Here we look at 16 films that contain zinc. For each one, the table gives the minimum direct gap, ionisation energy and electron affinity as calculated with PBE+D3(BJ) using GPAW 26.7.0. The structures used here were relaxed beforehand with a different method, PBEsol.

```
crystal             crystal structure                     film  minimum direct gap (eV)  ionisation energy (eV)  electron affinity (eV)
ZnSnBi2(11-20)                    R3m                    4.6 Å                      0.6                    4.24                    3.86
ZnTe(10-10)                         –   7 Å, Te at the surface                      1.8                    5.15                    3.32
Mg10Zn3Sn2O15(100)                  –  13 Å, Sn at the surface                      1.2                    5.15                    4.22
MgZnHgTe3(11-20)                 P3m1                    9.0 Å                      1.5                    5.31                    3.79
ZnPbPN(11-20)                    P3m1                    3.8 Å                      0.7                    5.33                    4.72
MgZnTe2(11-20)                   P3m1                    8.8 Å                      2.3                    5.59                    3.29
ZnCdSe2(11-20)                    R3m                   10.3 Å                      1.5                    5.63                    4.13
ZnSe(110)                           –  12 Å, Se at the surface                      1.8                    5.65                    3.86
Zn2CdSe2S(11-20)                 P3m1                   10.1 Å                      1.7                    5.74                    4.00
ZnO(10-10)                   wurtzite                   11.2 Å                      0.9                    5.78                    4.86
ZnCdSeS(11-20)                    R3m                    8.0 Å                      1.9                    5.84                    3.99
Zn3Se2S(100)                   Cmc2_1                   11.7 Å                      2.2                    5.88                    3.67
MgZn2CdS4(11-20)                 P3m1                    9.8 Å                      2.4                    6.03                    3.68
ZnS(110)                  zinc blende                    7.6 Å                      2.6                    6.09                    3.52
ZnBeO2(110)                     I-42d                    9.0 Å                      2.9                    6.32                    3.54
Zn2GeO4(110)                    I-42d                   12.6 Å                      2.2                    7.47                    5.41
```

Among these crystals, Zn2GeO4(110) has the highest ionisation energy (7.47 eV). The lowest value, 4.24 eV, is found for ZnSnBi2(11-20). As a general pattern, the ionisation energy tends to be higher where the minimum direct gap is larger. Some crystals may not follow it. Exceptions do occur, such as ZnTe(10-10) compared with ZnO(10-10). With 1.8 eV against 0.9 eV, ZnTe(10-10) has the larger minimum direct gap, but its ionisation energy (5.15 eV) is lower than that of ZnO(10-10) (5.78 eV).